**Calculated density, mean nearest-neighbour distance and band gap of crystals of three elements**

This memo reports the density, mean nearest-neighbour distance and band gap of 17 crystals of three elements. All values were calculated with PBEsol+U using VASP.

| crystal | density (g/cm³) | mean nearest-neighbour distance (Å) | band gap (eV) |
|---|---|---|---|
| TaVO5 (Pmc2_1) | 4.723 | 1.79 | 1.77 |
| MoSeO6 (P4/mmm) | 4.377 | 1.85 | 0.00 |
| TaNbO5 (Pmc2_1) | 4.852 | 1.86 | 2.69 |
| MgCoF4 (Cmmm) | 3.938 | 1.99 | 3.02 |
| ZnCoF4 (Cmmm) | 4.944 | 1.99 | 3.02 |
| CdCoF4 (Cmmm) | 5.132 | 2.06 | 1.96 |
| Mg3Cu2O5 (I4/mmm) | 5.083 | 2.07 | 0.00 |
| LaVO3 (cubic perovskite) | 6.971 | 2.08 | 0.00 |
| CaTiO3 (cubic perovskite) | 3.889 | 2.10 | 2.21 |
| Sr2Ti2O5 (P4/mmm) | 4.922 | 2.14 | 0.00 |
| SrZr3O6 (P4/mmm) | 5.534 | 2.20 | 0.00 |
| AlCuS2 (I-42d) | 3.542 | 2.27 | 2.32 |
| MgZn5S6 (P3m1) | 3.958 | 2.29 | 2.77 |
| Mg2SeS (P3m1) | 2.729 | 2.49 | 2.52 |
| MgCr2Se4 (spinel) | 4.780 | 2.55 | 0.56 |
| Cr2CdSe4 (spinel) | 5.605 | 2.56 | 0.29 |
| Cd2TeS (R3m) | 5.438 | 2.60 | 0.00 |

Of the crystals in the table, Cd2TeS has the largest mean nearest-neighbour distance, at 2.60 Å, and TaVO5 has the smallest, at 1.79 Å. The values of mean nearest-neighbour distance do not follow those of band gap in any recognizable pattern here.